### Values of layer spacing and interlayer binding energy in sheets that contain bromine

The table covers 6 sheets that contain bromine. Their layer spacing and interlayer binding energy were obtained from calculations with rev-vdW-DF2 in VASP.

```
crystal                              form  layer spacing (Å)  binding energy of the two layers (J/m²)
Ag2IBr             turned 180°, I over Br              7.877                                    0.134
CdBr2                parallel, Br over Br              6.994                                    0.122
FeBr2                parallel, Br over Br              6.775                                    0.163
GeIBr               turned 180°, I over I              6.614                                    0.208
PbBr2             turned 180°, Br over Pb              6.331                                    0.171
CoBr2    turned 180°, Br over a deeper Br              6.099                                    0.235
```

Across the table, the interlayer binding energy largely falls as the layer spacing rises. Compare Ag2IBr and CdBr2: layer spacing 7.877 Å and 6.994 Å, interlayer binding energy 0.134 J/m² and 0.122 J/m². Despite the larger layer spacing, Ag2IBr has the higher interlayer binding energy. The interlayer binding energy ranges from 0.122 J/m² for CdBr2 to 0.235 J/m² for CoBr2.